## Mean nearest-neighbour distance and work function for a set of films with (101) faces

The mean nearest-neighbour distance and work function in the following table are calculated values. They were obtained with PBEsol in Quantum ESPRESSO for 14 films with (101) faces.

```
crystal            crystal structure                     film  mean nearest-neighbour distance (Å)  work function (eV)
NiO(101)                    P4_2/mmc                   12.1 Å                               1.8366                 5.1
CuO(101)                    P4_2/mmc                   15.1 Å                               1.8910                 5.4
Ni2B(101)                     I4/mcm                    8.0 Å                               2.0359                 5.0
CoNiSi4(101)                  P4/mmm                    9.2 Å                               2.2876                 5.1
Ca3Co6As4P2(101)                   –   11 Å, P at the surface                               2.3495                 4.7
Ca3Co6Ge2As4(101)                  –  11 Å, Ge at the surface                               2.3614                 4.5
NiMo2(101)                    I4/mcm                    7.4 Å                               2.4139                 4.7
BaMn2SbP(101)                      –   7 Å, Sb at the surface                               2.4789                 4.3
KNi2Se2(101)                  I4/mmm                   11.1 Å                               2.4796                 4.3
AuPt(101)                     P4/mmm                    6.4 Å                               2.6911                 5.3
Hf2Ge(101)                    I4/mcm                    6.1 Å                               2.7272                 3.5
PtPb4(101)                    P4/nbm                    8.9 Å                               2.7955                 3.9
In2Ag(101)                    I4/mcm                    6.5 Å                               2.8227                 4.1
PdPb2(101)                    I4/mcm                   11.1 Å                               2.8383                 4.1
```

On the whole, the mean nearest-neighbour distance falls as the work function rises: where the work function is larger, the mean nearest-neighbour distance is mostly smaller. One exception is AuPt(101), whose work function of 5.3 eV is larger than the 4.7 eV of Ca3Co6As4P2(101), whilst its mean nearest-neighbour distance, 2.6911 Å, is larger than 2.3495 Å.